## Band gaps of crystals of space group R3m that contain phosphorus

For 12 crystals of space group R3m that contain phosphorus, the band gaps given below were obtained from r2SCAN+D3(BJ) calculations performed in VASP. Before these calculations, all structures were relaxed with r2SCAN. The mean atomic mass requires no calculation, since it is fixed by the chemical formula.

```
crystal	mean atomic mass (u)	band gap (eV)
Ga2SbP	73.05	0.00
In7Sb2P5	85.87	0.00
In2SbP	95.59	0.00
InBP2	46.89	0.24
Al7Sb2P5	41.95	0.42
B2SbP	43.59	0.52
Ga5As4P	67.93	1.13
InSiP	57.96	1.13
GaSiP	42.93	1.25
AlSiP	28.68	1.39
Al2AsP	39.96	1.72
Al5As4P	46.56	1.74
```

A larger band gap generally goes with a lower mean atomic mass in this set. Comparing Al5As4P with Al7Sb2P5 gives a counterexample. The band gap of Al5As4P (1.74 eV) exceeds that of Al7Sb2P5 (0.42 eV), while the mean atomic mass of Al5As4P (46.56 u) is higher than that of Al7Sb2P5 (41.95 u). The band gap decreases monotonically along AlSiP 1.39 eV, GaSiP 1.25 eV, InSiP 1.13 eV, a series in which a single element is replaced by the next one down its group.